The following entries cover 9 films that contain nitrogen. Their surface energy, band gap, mean nearest-neighbour distance and ionisation energy are calculated values, obtained with LDA in SIESTA.

```
crystal,crystal structure,film,surface energy (J/m²),band gap (eV),mean nearest-neighbour distance (Å),ionisation energy (eV)
AlGaAsN(11-20),P3m1,7.0 Å,0.25,1.0,2.0077,4.994
Al4PN3(11-20),P3m1,4.9 Å,1.61,1.4,1.8908,5.226
Sc5InN6(100),C2/m,6.8 Å,1.62,0.7,2.1915,3.763
ZnSiN2(11-20),P3m1,6.1 Å,1.65,1.5,1.7470,5.572
InN(110),zinc blende,8.8 Å,1.65,0.5,2.1112,5.459
ZnSnN2(11-20),R3m,5.1 Å,1.71,0.2,1.9544,5.367
ScInN2(11-20),P3m1,7.1 Å,1.75,1.4,2.0434,4.747
ScN(11-20),P6_3/mmc,9.2 Å,1.77,0.7,2.0652,3.046
Si3N4(0001),P6_3/m,7.3 Å,3.27,1.7,1.6750,5.910
```

As a rule, though not without exceptions, the crystals whose mean nearest-neighbour distance is larger have the lower ionisation energy. Compared with AlGaAsN(11-20), InN(110) has the larger mean nearest-neighbour distance (2.1112 Å against 2.0077 Å) and yet the higher ionisation energy (5.459 eV against 4.994 eV). In this table the highest ionisation energy belongs to Si3N4(0001) (5.910 eV) and the lowest to ScN(11-20) (3.046 eV). Averaged over the 3 crystals that contain scandium, the ionisation energy is 3.852 eV. The remaining crystals average 5.421 eV.